Table of elastic constant C12 and band gap for crystals that contain oxygen

The table lists elastic constant C12 and band gap for 7 crystals that contain oxygen, calculated at the PBE+U+D3(BJ) level with the unnamed code.

```
crystal    structure  C12 (GPa)  band gap (eV)
Cu3AgO2         R-3m         66            0.2
AgAu3O2         R-3m         59            0.8
GaInCu2O4      P-3m1         80            1.1
Na3AgO2         R-3m         37            1.4
AlInCu2O4      P-3m1         81            1.5
ScInCu2O4      P-3m1         69            1.6
Mg5ZnO6       P4/mmm         59            3.2
```

Sorting by band gap does not bring the elastic constants C12 into any clear order. The elastic constant C12 of AlInCu2O4, 81 GPa, is the highest elastic constant C12 listed, while that of Na3AgO2, 37 GPa, is the lowest elastic constant C12.